Here are the maximum atomic spin moment and maximum atomic orbital moment I calculated for 8 gold-doped crystals, using PBEsol+SOC as implemented in VASP 6.6.1. The crystal structures themselves had been relaxed beforehand with r2SCAN.

| crystal | crystal structure | defect | max. spin moment of an atom (μB) | max. orbital moment of an atom (μB) |
|---|---|---|---|---|
| CoSi | P2_13 | Au-doped, cell of 32 atoms | 0.11 | 0.00 |
| TiO2 | I4_1/amd | Au-doped, cell of 30 atoms | 0.37 | 0.22 |
| MgCN2 | P6_3/mmc | Au-doped, cell of 72 atoms | 0.38 | 0.15 |
| ZnSiO3 | R-3 | Au-doped, cell of 40 atoms | 0.48 | 0.21 |
| MgO | rock salt | Au-doped, cell of 32 atoms | 0.49 | 0.31 |
| GaN | zinc blende | Au-doped, cell of 32 atoms | 0.50 | 0.18 |
| Al2O3 | R-3c | Au-doped, cell of 40 atoms | 0.85 | 0.28 |
| FeNi3 | Cu3Au type | Au-doped, cell of 32 atoms | 2.89 | 0.06 |

Sorting the table by maximum atomic spin moment does not bring the maximum atomic orbital moment into any recognisable order. No crystal in the table has a maximum atomic spin moment above that of Au-doped FeNi3, which is 2.89 μB, or below that of Au-doped CoSi, which is 0.11 μB.